**Table of Debye temperature, Young's modulus, longitudinal speed of sound and formation energy for crystals that contain fluorine**

Listed here are Debye temperature, Young's modulus, longitudinal speed of sound and formation energy for 8 crystals that contain fluorine. They were obtained from calculations with VASP 6.6.1 at the r2SCAN level.

```
crystal         structure  elastic Debye temperature (K)  Young's modulus (GPa)  longitudinal speed of sound (km/s)  formation energy (eV/atom)
CsCdF3   cubic perovskite                          288.9                  75.43                                 4.3                     −2.7338
KCdF3    cubic perovskite                          315.7                  64.29                                 4.9                     −2.6800
BaGeF6               R-3m                          335.4                  74.15                                 4.5                     −3.3777
Ca3PbF8             Pm-3m                          390.6                  98.27                                 5.5                     −3.8242
LaCN2F               Cmcm                          411.0                 111.73                                 5.7                     −1.9625
MgAgF3   cubic perovskite                          427.6                 118.00                                 5.4                     −2.7913
CaF2                 Pnma                          464.8                  95.86                                 6.2                     −4.2256
ZrNF         half-Heusler                          529.4                 204.54                                 7.3                     −2.6554
```

Crystals with a higher Debye temperature tend to have a higher longitudinal speed of sound as well, though not in every case. The tendency does not hold for BaGeF6 compared with KCdF3. With a higher Debye temperature (335.4 K, against 315.7 K for KCdF3), BaGeF6 has a lower longitudinal speed of sound, 4.5 km/s against 4.9 km/s. The highest Debye temperature in the table belongs to ZrNF (529.4 K), the lowest to CsCdF3 (288.9 K).